### Results for point defects in crystals that contain gallium: maximum shift of a host atom and defect formation energy

For 11 point defects in crystals that contain gallium, the following table gives the maximum shift of a host atom and defect formation energy as calculated with SevenNet-0 in SevenNet.

```
crystal     crystal structure                                             defect  max. shift of a host atom (Å)  defect formation energy (eV)
AlGaPt10P2               Pmmm  Al-on-Pt antisite (site 4 of 4), cell of 28 atoms                          0.357                         -1.48
Al2GaInN4                  Cm  Ga-on-In antisite (site 1 of 2), cell of 32 atoms                          0.158                         -1.43
AlGa2PN2                 P3m1         Ga vacancy (site 1 of 4), cell of 35 atoms                          0.496                         -1.19
ScGaN2                  P-4m2                   H interstitial, cell of 33 atoms                          0.186                          0.06
Ga2CuAgSe4                I-4                       Cu vacancy, cell of 31 atoms                          0.106                          0.23
GaP                      R-3m                   H interstitial, cell of 29 atoms                          0.419                          0.72
ScAlGa4As6                 Cm         As vacancy (site 4 of 6), cell of 35 atoms                          0.694                          2.19
AlGa2InO6                  R3                Ga-on-Al antisite, cell of 40 atoms                          0.070                          2.88
Al3GaO6                    R3          O vacancy (site 1 of 2), cell of 39 atoms                          0.614                          5.92
ZnGa2O4                spinel                       Zn vacancy, cell of 27 atoms                          0.092                          6.24
MgZnGa4O8               F-43m                       Ga vacancy, cell of 27 atoms                          0.268                          8.85
```

The As vacancy in ScAlGa4As6 has the largest maximum shift of a host atom in the table, 0.694 Å, and the Ga-on-Al antisite in AlGa2InO6 has the smallest, 0.070 Å. Comparing the maximum shift of a host atom with the defect formation energy, we see no consistent pattern in this table.